For this exercise we took 11 point defects in crystals that contain fluorine and calculated their maximum atomic spin moment and gap between filled and empty levels with r2SCAN, using VASP 6.6.1. The results are in the table. We did not relax the structures in this step. They had already been relaxed with PBE.

```json
[
  {"crystal": "LiF", "crystal structure": "rock salt", "defect": "F vacancy, cell of 31 atoms", "max. spin moment of an atom (μB)": 0.01, "gap between filled and empty levels (eV)": 1.79},
  {"crystal": "BaF2", "crystal structure": "fluorite", "defect": "25% Cs", "max. spin moment of an atom (μB)": 0.11, "gap between filled and empty levels (eV)": 0.00},
  {"crystal": "CdPtF6", "crystal structure": "R-3", "defect": "In-doped, cell of 32 atoms", "max. spin moment of an atom (μB)": 0.17, "gap between filled and empty levels (eV)": 0.00},
  {"crystal": "Ca3PbF8", "crystal structure": "Pm-3m", "defect": "F vacancy, cell of 23 atoms", "max. spin moment of an atom (μB)": 0.41, "gap between filled and empty levels (eV)": 1.09},
  {"crystal": "AsH4F", "crystal structure": "P6_3mc", "defect": "O-doped, cell of 36 atoms", "max. spin moment of an atom (μB)": 0.43, "gap between filled and empty levels (eV)": 2.25},
  {"crystal": "BaClF", "crystal structure": "P4/nmm", "defect": "Te-doped, cell of 24 atoms", "max. spin moment of an atom (μB)": 0.46, "gap between filled and empty levels (eV)": 0.66},
  {"crystal": "LiHF2", "crystal structure": "R-3m", "defect": "S-doped, cell of 32 atoms", "max. spin moment of an atom (μB)": 0.55, "gap between filled and empty levels (eV)": 0.00},
  {"crystal": "Na3ZrF8", "crystal structure": "Cmcm", "defect": "Zr-on-Na antisite (site 2 of 2), cell of 24 atoms", "max. spin moment of an atom (μB)": 0.66, "gap between filled and empty levels (eV)": 0.30},
  {"crystal": "CaCuF4", "crystal structure": "I4/mcm", "defect": "Ca-on-Cu antisite, cell of 24 atoms", "max. spin moment of an atom (μB)": 0.76, "gap between filled and empty levels (eV)": 1.60},
  {"crystal": "K2NiF4", "crystal structure": "I4/mmm", "defect": "Cu-doped, cell of 28 atoms", "max. spin moment of an atom (μB)": 1.72, "gap between filled and empty levels (eV)": 0.75},
  {"crystal": "LiRuF6", "crystal structure": "R-3", "defect": "Ir-doped, cell of 32 atoms", "max. spin moment of an atom (μB)": 2.21, "gap between filled and empty levels (eV)": 0.00}
]
```

Sorting the crystals by gap between filled and empty levels did not put the maximum atomic spin moment in any clear order. Of all the crystals, Ir-doped LiRuF6 had the largest maximum atomic spin moment (2.21 μB), while the F vacancy in LiF had the smallest (0.01 μB).